## Volume per atom and formation energy of crystals that contain aluminium

Below are the volume per atom and formation energy for 16 crystals that contain aluminium. All values come from AM05 calculations that I ran in VASP.

| crystal | volume per atom (Å³) | formation energy (eV/atom) |
|---|---|---|
| LiAlSe2 (I-42d) | 23.340 | −1.0389 |
| Ti4AlGeC2 (P-6m2) | 13.281 | −0.8179 |
| Ti2AlC (R-3m) | 13.677 | −0.6898 |
| Al6CoIr3 (P3m1) | 14.932 | −0.6442 |
| YAl3 (Cu3Au type) | 18.727 | −0.4362 |
| Al2Ga2InP5 (Imm2) | 21.290 | −0.4053 |
| AlNiAgPt (F-43m) | 13.930 | −0.3417 |
| TiAl3 (P6_3/mmc) | 15.472 | −0.3338 |
| SrAl2InAs (P3m1) | 25.291 | −0.2285 |
| TiAl (R-3m) | 16.292 | −0.1890 |
| Al3GaSb2As2 (R3m) | 26.150 | −0.1871 |
| AlAgPtRu (F-43m) | 14.512 | −0.1367 |
| AlGaSbN (Pmm2) | 18.381 | −0.1265 |
| AlCu7 (Fm-3m) | 11.700 | −0.0946 |
| AlCuAg2 (I-4m2) | 14.786 | −0.0754 |
| AlCuRu2 (I-4m2) | 12.957 | −0.0732 |

The formation energy ranges from −1.0389 eV/atom for LiAlSe2 to −0.0732 eV/atom for AlCuRu2. Comparing volume per atom with formation energy across these crystals gives no recognisable trend. I split the table into the 3 crystals that contain copper and the remainder. The mean formation energy is −0.0811 eV/atom in the first group and −0.4289 eV/atom in the second. A close match in formation energy does not mean a close match in volume per atom. TiAl (−0.1890 eV/atom) and Al3GaSb2As2 (−0.1871 eV/atom) show this, with volumes per atom of 16.292 Å³ and 26.150 Å³.